The calculations used PET-MAD-S 1.6+D3(BJ) in UPET and cover 7 crystals of space group Pna2_1 that contain nitrogen. For each, the table gives the lattice parameter c, density and lattice parameter b.

| crystal | c (Å) | density (g/cm³) | b (Å) |
|---|---|---|---|
| ZnSiN2 | 5.0042 | 5.0 | 6.2371 |
| MgSiN2 | 4.9673 | 3.2 | 6.4316 |
| ZnGeN2 | 5.1746 | 6.1 | 6.3983 |
| InAlN2 | 5.3382 | 5.6 | 6.6267 |
| ZnSnN2 | 5.4484 | 6.6 | 6.7137 |
| ScInN2 | 5.4059 | 5.3 | 7.1053 |
| ScAlN2 | 4.9546 | 3.5 | 6.7376 |

In most cases, the crystals with the higher density also have the larger lattice parameter c. A departure from this pattern appears for ZnGeN2 and ScInN2. The density is higher for ZnGeN2 (6.1 g/cm³) than for ScInN2 (5.3 g/cm³), yet the lattice parameter c is smaller for ZnGeN2 (5.1746 Å) than for ScInN2 (5.4059 Å). Across the table, the lattice parameter c spans from 4.9546 Å for ScAlN2 up to 5.4484 Å for ZnSnN2.